### Band gap, density of states near the Fermi level and lattice parameter a in a set of crystals of space group P-31m that contain oxygen

We calculated the band gap, density of states near the Fermi level and lattice parameter a of 6 crystals of space group P-31m that contain oxygen with PBEsol in GPAW, and the table collects the results.

```
crystal	band gap (eV)	DOS within 0.2 eV of the Fermi level (states/eV per atom)	a (Å)
CaRh2O6	0.00	0.8	5.181
Ti6O	0.00	0.7	5.056
CaIr2O6	0.00	0.7	5.236
MgW2O6	0.00	0.7	4.949
CaCo2O6	0.00	0.6	4.831
Sn6O	0.00	0.5	5.978
```

Sn6O has the largest lattice parameter a in the table, 5.978 Å, and CaCo2O6 the smallest, 4.831 Å. The density of states near the Fermi level does not follow the lattice parameter a in any clear way here.